Let's start with the table. It has 12 hafnium-doped crystals, and the distance to the site's neighbours and change in volume per atom for each come from calculations with PET-OMAD-S in UPET 0.3.1.

```json
[
  {"crystal": "ZrRuAs", "crystal structure": "P-62m", "defect": "Hf-doped, cell of 27 atoms", "mean distance to neighbours (Å)": 3.036, "change in volume (%)": -0.17},
  {"crystal": "W2B", "crystal structure": "I4/mcm", "defect": "Hf-doped, cell of 24 atoms", "mean distance to neighbours (Å)": 2.789, "change in volume (%)": 1.28},
  {"crystal": "Pd", "crystal structure": "fcc", "defect": "Hf-doped, cell of 27 atoms", "mean distance to neighbours (Å)": 2.742, "change in volume (%)": 0.92},
  {"crystal": "TaNbN2", "crystal structure": "P-6", "defect": "Hf-doped, cell of 36 atoms", "mean distance to neighbours (Å)": 2.077, "change in volume (%)": 0.43},
  {"crystal": "LaIr2", "crystal structure": "cubic Laves", "defect": "Hf-doped, cell of 24 atoms", "mean distance to neighbours (Å)": 3.126, "change in volume (%)": -1.25},
  {"crystal": "Nb2AsP", "crystal structure": "Cm", "defect": "Hf-doped, cell of 24 atoms", "mean distance to neighbours (Å)": 2.611, "change in volume (%)": 1.03},
  {"crystal": "TaNb3P4", "crystal structure": "Cm", "defect": "Hf-doped, cell of 24 atoms", "mean distance to neighbours (Å)": 2.567, "change in volume (%)": 1.07},
  {"crystal": "Au5Sn", "crystal structure": "R32", "defect": "Hf-doped, cell of 24 atoms", "mean distance to neighbours (Å)": 2.928, "change in volume (%)": 0.82},
  {"crystal": "InSb", "crystal structure": "Cmcm", "defect": "Hf-doped, cell of 24 atoms", "mean distance to neighbours (Å)": 3.124, "change in volume (%)": -1.60},
  {"crystal": "Ba5Ga5Sn", "crystal structure": "P-6m2", "defect": "Hf-doped, cell of 33 atoms", "mean distance to neighbours (Å)": 3.320, "change in volume (%)": -3.93},
  {"crystal": "BiVO4", "crystal structure": "I4_1/a", "defect": "Hf-doped, cell of 24 atoms", "mean distance to neighbours (Å)": 1.977, "change in volume (%)": 1.47},
  {"crystal": "Zr2Ir", "crystal structure": "I4/mcm", "defect": "Hf-doped, cell of 24 atoms", "mean distance to neighbours (Å)": 3.226, "change in volume (%)": -0.13}
]
```

The change in volume per atom spans from −3.93 % for Hf-doped Ba5Ga5Sn up to 1.47 % for Hf-doped BiVO4. If you sort by change in volume per atom, the distance to the site's neighbours mostly goes down, so a larger change in volume per atom tends to come with a smaller distance to the site's neighbours. Against the trend, Hf-doped W2B has a larger change in volume per atom than Hf-doped TaNbN2, 1.28 % against 0.43 %, and a distance to the site's neighbours that is larger, 2.789 Å against 2.077 Å.